# The surface energy, ionisation energy, mean nearest-neighbour distance and electron affinity of films that contain gallium as calculated

Below are 12 films that contain gallium with their surface energy, ionisation energy, mean nearest-neighbour distance and electron affinity. All values are calculated, with PBEsol in VASP 6.6.1.

```
crystal            crystal structure    film  surface energy (J/m²)  ionisation energy (eV)  mean nearest-neighbour distance (Å)  electron affinity (eV)
AlGaHgO4(11-20)                  R3m   4.7 Å                  0.425                   6.825                                 1.83                   4.992
MgGaInO4(11-20)                  R3m   5.0 Å                  1.272                   5.824                                 1.94                   4.227
AlGaIn4N6(010)                    Cm  15.3 Å                  1.590                   5.281                                 1.99                   4.605
GaInAsN(11-20)                   R3m   3.6 Å                  0.078                   5.250                                 2.09                   3.952
GaCuSeS(010)                      Cc   7.7 Å                  0.459                   5.281                                 2.26                   4.047
AlGaS3(100)                     C2/m  22.7 Å                  0.160                   6.146                                 2.29                   5.364
Ga3AsP2(11-20)                  P3m1   3.9 Å                  0.636                   5.448                                 2.31                   3.776
Al2Ga2InAs5(100)               I-4m2   6.1 Å                  0.739                   4.991                                 2.48                   4.951
GaIn2As2P(010)                  Imm2   6.2 Å                  0.670                   4.876                                 2.52                   4.784
AlGa2Sb2As(11-20)               P3m1   6.4 Å                  0.606                   4.856                                 2.55                   4.824
Al2GaInSb4(11-20)                R3m   4.4 Å                  0.465                   4.998                                 2.64                   3.799
GaIn2Sb3(100)                  I-4m2   4.5 Å                  0.410                   4.770                                 2.71                   4.046
```

The surface energy of AlGaIn4N6(010), 1.590 J/m², is the highest in the table, and that of GaInAsN(11-20), 0.078 J/m², is the lowest. There is no clear tendency linking the mean nearest-neighbour distance with the surface energy among these crystals.